Longitudinal speed of sound and Young's modulus of crystals that contain cadmium

For 12 crystals that contain cadmium, the longitudinal speed of sound and Young's modulus were calculated with MACE-MPA-0 using MACE 0.3.16. The values are given below.

```
crystal	structure	longitudinal speed of sound (km/s)	Young's modulus (GPa)
Cd2SiGeO6	R-3	6.9	252.9
Be3CdTe3Se	Pmm2	4.5	81.3
MgZn3Cd3O7	Cm	5.0	79.5
Cd3SeS2	P-3m1	4.1	74.7
CdCoO2	R3m	5.0	60.8
ZnBeCdSe3	P3m1	4.1	58.7
Cd3Ni2Ag2Sn3	Pm	3.3	54.8
Cd3PbTe4	Pm-3m	3.0	47.8
Mg2CdSe2S	Cmc2_1	4.3	43.6
Ca3Cd8	Im-3m	3.2	41.4
Mg2ZnCdTe4	Cm	3.5	36.5
MgCd	P4/mmm	3.1	30.9
```

A higher longitudinal speed of sound mostly goes together with a higher Young's modulus in this table. Exceptions exist, such as Mg2ZnCdTe4 compared with Cd3PbTe4. The longitudinal speed of sound of Mg2ZnCdTe4 (3.5 km/s) is higher than that of Cd3PbTe4 (3.0 km/s), but its Young's modulus (36.5 GPa) is lower than 47.8 GPa. Of all entries, Cd2SiGeO6 has the highest Young's modulus, at 252.9 GPa, while MgCd has the lowest Young's modulus, at 30.9 GPa. The 3 crystals that contain oxygen have a mean Young's modulus of 131.1 GPa. For the remaining crystals it is 52.2 GPa.